Crystals that contain platinum: Debye temperature and Drude plasma energy

The table below lists the Debye temperature and Drude plasma energy of 12 crystals that contain platinum, all calculated with r2SCAN in the unnamed plane-wave code.

\begin{tabular}{lrr}
\hline
crystal & elastic Debye temperature (K) & Drude plasma energy (eV) \\
\hline
PtRhIr2 (I4/mmm) & 401.4 & 8.678 \\
PtRhIr2 (P4mm) & 400.0 & 7.819 \\
AlCuPt2 (I-4m2) & 240.1 & 5.963 \\
CuPtIrRu (P4mm) & 402.6 & 5.928 \\
PtRhMo2 (P4mm) & 359.8 & 5.878 \\
Cu2PtRh (P4mm) & 338.8 & 5.518 \\
Cu2PtW (P4/mmm) & 214.7 & 5.467 \\
Ta2PtW (P4/mmm) & 285.8 & 4.988 \\
ZrPtRuSi2 (I-4m2) & 437.4 & 4.960 \\
AgPtW2 (Pmm2) & 294.7 & 4.696 \\
TiPtRuSi2 (I-4m2) & 391.4 & 4.402 \\
PtSi2 (Pnnm) & 393.4 & 4.047 \\
\hline
\end{tabular}

Debye temperature runs from 214.7 K for Cu2PtW up to 437.4 K for ZrPtRuSi2. As far as this table goes, knowing the Debye temperature of a crystal tells one little about its Drude plasma energy. Averaged over the 3 crystals that contain tungsten, the Debye temperature is 265.1 K. For the remainder the average is 373.9 K. Nearly matching Debye temperature values, 400.0 K for PtRhIr2 (P4mm) and 402.6 K for CuPtIrRu, sit alongside a clear difference in Drude plasma energy, 7.819 eV against 5.928 eV.